The maximum shift of a host atom and defect formation energy of point defects in crystals that contain aluminium

Using MACE with MACE-MPA-0, the maximum shift of a host atom and defect formation energy were calculated for 14 point defects in crystals that contain aluminium, and the results are gathered in the table.

| crystal | crystal structure | defect | max. shift of a host atom (Å) | defect formation energy (eV) |
|---|---|---|---|---|
| Al4NiPt3 | R3 | Ni vacancy, −0.5% biaxial strain in the (0001) plane, cell of 31 atoms | 0.0 | 1.12 |
| CrAl | P4/nmm | H interstitial, cell of 33 atoms | 0.1 | 0.24 |
| TiAl6W | P4/mmm | W vacancy, cell of 31 atoms | 0.1 | 0.98 |
| AlGaO3 | Cm | Ga-on-Al antisite (6-fold site), cell of 30 atoms | 0.1 | 2.88 |
| AlAs | zinc blende | Al-on-As antisite, cell of 54 atoms | 0.1 | 3.50 |
| Al2Ga3InN6 | Cm | N vacancy (next to 1 Al and 3 Ga), cell of 23 atoms | 0.1 | 3.75 |
| AlAgRhRu | F-43m | Al-on-Ru antisite, cell of 32 atoms | 0.1 | -1.48 |
| YSc3AlN5 | Cm | N vacancy (next to 4 Sc and 2 Y), cell of 49 atoms | 0.2 | 2.88 |
| AlGa2In3N6 | P31m | Ga-on-In antisite, cell of 36 atoms | 0.2 | -1.33 |
| AlGa7Sb2P6 | Pm | Ga-on-Sb antisite (next to 2 Al and 2 Ga), cell of 32 atoms | 0.2 | 0.73 |
| Al | hcp | N interstitial, cell of 37 atoms | 0.2 | -1.17 |
| MgZnAl4O8 | F-43m | Al vacancy, cell of 27 atoms | 0.2 | 11.95 |
| Al2AsP | R3m | As vacancy, +1.2% biaxial strain in the (0001) plane, cell of 27 atoms | 0.4 | 3.33 |
| Al2O3 | R-3 | O interstitial, cell of 41 atoms | 0.4 | 3.23 |

Among these crystals, the Al vacancy in MgZnAl4O8 has the highest defect formation energy at 11.95 eV, while the Al-on-Ru antisite in AlAgRhRu has the lowest at -1.48 eV. Within this table, the defect formation energy and the maximum shift of a host atom show no clear relation to each other. The mean defect formation energy is 6.02 eV among the 3 crystals that contain oxygen and 1.14 eV among the rest. Defect energies are given for neutral defects, with atoms exchanged with the pure elements.